**Overview of the calculated maximum atomic spin moment and gap between filled and empty levels of niobium-doped crystals**

The maximum atomic spin moment and gap between filled and empty levels reported here for 11 niobium-doped crystals are calculated values. They were obtained with VASP 6.6.1, using HSE06. The geometries were not relaxed in these calculations but had been optimized earlier with r2SCAN.

| crystal | crystal structure | defect | max. spin moment of an atom (μB) | gap between filled and empty levels (eV) |
|---|---|---|---|---|
| Si | diamond | Nb-doped, cell of 32 atoms | 0.63 | 0.000 |
| TiNiO3 | R-3 | Nb-doped, cell of 40 atoms | 1.71 | 0.000 |
| Li2ZrTeO6 | R3 | Nb-doped, cell of 40 atoms | 0.26 | 0.487 |
| Cu2ZnSnS4 | I-42m | Nb-doped, cell of 32 atoms | 0.75 | 0.800 |
| Zr3TiO8 | P-43m | Nb-doped, cell of 48 atoms | 0.78 | 1.042 |
| Cu2WP2Cl2 | – | Nb-doped, sheet, cell of 28 atoms | 0.19 | 1.077 |
| LiTaO3 | R3c | Nb-doped, cell of 40 atoms | 1.16 | 1.091 |
| GaCuSe2 | I-42d | Nb-doped, cell of 40 atoms | 1.44 | 1.124 |
| SiN2 | Pa-3 | Nb-doped, cell of 48 atoms | 0.77 | 1.848 |
| HfWO5 | Cc | Nb-doped, cell of 28 atoms | 0.68 | 1.868 |
| ZrHfGe2O8 | P422 | Nb-doped, cell of 48 atoms | 0.88 | 2.921 |

For the crystals in the table, the gap between filled and empty levels gives no clear indication of the maximum atomic spin moment. The maximum atomic spin moment is largest for Nb-doped TiNiO3 (1.71 μB) and smallest for Nb-doped Cu2WP2Cl2 (0.19 μB). For Nb-doped Cu2WP2Cl2 and Nb-doped LiTaO3, nearly identical gaps between filled and empty levels (1.077 eV vs 1.091 eV) are accompanied by distinctly different maximum atomic spin moments (0.19 μB vs 1.16 μB).